**Calculated density, elastic constant C44, elastic constant C33 and elastic constant C13 of crystals that contain silver**

This table holds the density, elastic constant C44, elastic constant C33 and elastic constant C13 that I calculated for 14 crystals that contain silver. The calculations were done with MACE-MPA-0 in MACE.

| crystal | density (g/cm³) | C44 (GPa) | C33 (GPa) | C13 (GPa) |
|---|---|---|---|---|
| Al4Ag3 (R3m) | 6.08 | 28.55 | 142 | 61 |
| MgCd2Ag4Sn (R-3m) | 8.38 | 8.54 | 88 | 40 |
| Mn2CoAgSb2 (R3m) | 7.41 | 28.05 | 139 | 65 |
| Ca2GaAgTe4 (I-42m) | 4.13 | 5.73 | 33 | 27 |
| Co4AgPd3 (R-3m) | 10.02 | 65.39 | 297 | 90 |
| Co4Ag3Pd (R-3m) | 9.66 | 48.90 | 221 | 77 |
| Y4GaAgHg2 (R-3m) | 7.83 | 21.00 | 108 | 40 |
| Cu2Ag3PdSn2 (R3m) | 9.52 | 6.55 | 139 | 69 |
| Ca2AlAgTe4 (I-42m) | 3.93 | 7.89 | 33 | 29 |
| La2Cu2Ag (P4/mbm) | 7.17 | 24.74 | 76 | 47 |
| InCuAg (I4mm) | 9.10 | 35.92 | 102 | 77 |
| Ni2Cu3AgSn2 (R3m) | 9.16 | 10.97 | 119 | 89 |
| ZnAg2SnS4 (I-42m) | 4.64 | 24.53 | 74 | 47 |
| KAgO (R3m) | 4.35 | 9.46 | 38 | 28 |

The largest value of density in this set, 10.02 g/cm³, is that of Co4AgPd3. The smallest, 3.93 g/cm³, is that of Ca2AlAgTe4. In most cases I see a higher density go along with a higher elastic constant C13.

An exception is Al4Ag3: its elastic constant C13 (61 GPa) is higher than that of MgCd2Ag4Sn (40 GPa), yet its density (6.08 g/cm³) is lower than that of MgCd2Ag4Sn (8.38 g/cm³). The 3 crystals that contain palladium have a mean density of 9.73 g/cm³. The others have a mean of 6.56 g/cm³.